Calculated mean nearest-neighbour distance, density and formation energy of crystals of two elements

The table lists the mean nearest-neighbour distance, density and formation energy of 15 crystals of two elements, calculated with SevenNet-0 in SevenNet. The mean atomic masses were derived from the formulas alone.

| crystal | structure | mean nearest-neighbour distance (Å) | mean atomic mass (u) | density (g/cm³) | formation energy (eV/atom) |
|---|---|---|---|---|---|
| RbF | CsCl type | 2.9965 | 52.2 | 4.188 | −2.552 |
| MnSb | NiAs type | 2.7447 | 88.3 | 7.236 | −0.029 |
| W2Mo | CdI2 type | 2.7377 | 154.5 | 15.904 | −0.031 |
| PdTe2 | CdI2 type | 2.7321 | 120.5 | 7.806 | −0.374 |
| TaRu2 | cubic Laves | 2.6922 | 127.7 | 13.632 | −0.154 |
| LuFe2 | cubic Laves | 2.6773 | 95.6 | 10.372 | −0.246 |
| NiW2 | fluorite | 2.4895 | 142.1 | 14.902 | 0.536 |
| NiCu | C2 | 2.4885 | 61.1 | 9.013 | 0.021 |
| CuBr | wurtzite | 2.4549 | 71.7 | 5.149 | −0.331 |
| Y3O | P6_322 | 2.4362 | 70.7 | 5.104 | −1.418 |
| CaO | rock salt | 2.4192 | 28.0 | 3.288 | −2.988 |
| LiF | CsCl type | 2.2137 | 13.0 | 2.579 | −2.652 |
| ZnF2 | Pbcn | 2.0351 | 34.5 | 4.755 | −2.274 |
| Sb2O5 | Cmcm | 2.0009 | 46.2 | 5.370 | −1.256 |
| Ni3B | R-3c | 1.9203 | 46.7 | 7.771 | −0.159 |

The highest formation energy in the table belonged to NiW2 (0.536 eV/atom), the lowest to CaO (−2.988 eV/atom). A higher formation energy tended to go with a higher density. MnSb and LuFe2 went against this tendency. MnSb had the higher formation energy (−0.029 eV/atom against −0.246 eV/atom), yet its density (7.236 g/cm³) was lower than that of LuFe2 (10.372 g/cm³). The mean formation energy was −2.493 eV/atom for the 3 crystals that contain fluorine and −0.536 eV/atom for all other entries.